# Results for crystals that contain nickel: mean nearest-neighbour distance, minimum optical phonon frequency and maximum zone-centre phonon frequency without LO shift

The table lists 12 crystals that contain nickel with their mean nearest-neighbour distance, minimum optical phonon frequency and maximum zone-centre phonon frequency without LO shift. All values were calculated with PET-OMat-S in UPET.

```
crystal	structure	mean nearest-neighbour distance (Å)	min. optical phonon at Γ (cm⁻¹)	max. phonon at Γ, no LO shift (cm⁻¹)
NiHg4	Im-3m	2.6811	22	190.6
FeNi2Pt	P-3m1	2.5162	66	292.2
Zn4Ni5Sn	P4/mmm	2.5340	58	231.8
Ga2Ni3Sn2	C2/m	2.4726	67	263.8
Al2GaInNi4	Pmmm	2.5096	87	339.4
NiCu2Ag	Pmm2	2.5640	94	238.2
Ni3Sn2Sb2	Cm	2.5964	86	236.8
TiNi2Cu	Heusler	2.5094	154	253.3
NiSe	P4_2/mmc	2.3264	129	303.5
Fe2Co3Ni3	Fmmm	2.4826	111	301.1
Al2CoNi	Pmc2_1	2.4365	74	404.0
CoNiSi4	P4/mmm	2.3188	162	381.3
```

The maximum zone-centre phonon frequency without LO shift and the mean nearest-neighbour distance tend to move in opposite directions. Where the maximum zone-centre phonon frequency without LO shift is higher, the mean nearest-neighbour distance is mostly smaller. Al2GaInNi4 is an exception. Its maximum zone-centre phonon frequency without LO shift is higher than that of Ga2Ni3Sn2 (339.4 cm⁻¹ against 263.8 cm⁻¹). Yet its mean nearest-neighbour distance, 2.5096 Å, is larger than that of Ga2Ni3Sn2, 2.4726 Å. Another exception appears when FeNi2Pt is compared with TiNi2Cu. FeNi2Pt has a higher maximum zone-centre phonon frequency without LO shift (292.2 cm⁻¹ against 253.3 cm⁻¹). Its mean nearest-neighbour distance is still larger (2.5162 Å against 2.5094 Å). At the top of the range lies NiHg4, with a mean nearest-neighbour distance of 2.6811 Å. At the bottom lies CoNiSi4, with 2.3188 Å.